For each of 13 indium-doped crystals, the table records the maximum gap near the Fermi level and change in volume per atom as calculated with PBEsol in GPAW.

```
crystal    crystal structure                                                                 defect  max. gap near the Fermi level (eV)  change in volume (%)
Mg3CdF8                 Cmcm                                             In-doped, cell of 24 atoms                               3.838                   6.1
TiSiC2                P6_3mc                                             In-doped, cell of 32 atoms                               0.958                   2.5
ZnSe                  P6_3mc                                             In-doped, cell of 36 atoms                               0.989                   2.5
MgCdO2                 P-4m2                                             In-doped, cell of 32 atoms                               0.747                   2.1
SiGe                      Cm                                             In-doped, cell of 30 atoms                               0.267                   1.7
SiC                 wurtzite  In-doped, −0.75% biaxial strain in the (0001) plane, cell of 36 atoms                               1.795                   1.4
Ga3AlAs4                Pmm2                                             In-doped, cell of 32 atoms                               0.639                   1.3
CsCdF3      cubic perovskite                                             In-doped, cell of 35 atoms                               2.933                   1.2
CdP2                  I4_122                                             In-doped, cell of 24 atoms                               0.368                   1.1
Cd2HgF6                P-3m1                                             In-doped, cell of 36 atoms                               1.735                   0.6
SnC                    I-4m2    In-doped, −1.5% biaxial strain in the (001) plane, cell of 32 atoms                               0.803                   0.2
SiGeSn2C4              P-4m2                                             In-doped, cell of 32 atoms                               1.044                   0.1
SiPbC2                 P-4m2                                             In-doped, cell of 32 atoms                               1.053                  -0.6
```

The maximum gap near the Fermi level ranges from 0.267 eV for In-doped SiGe to 3.838 eV for In-doped Mg3CdF8. Within this set, knowing the change in volume per atom of a crystal says little about its maximum gap near the Fermi level. Averaged over the 3 crystals that contain fluorine, the maximum gap near the Fermi level is 2.835 eV. The remaining crystals average 0.866 eV.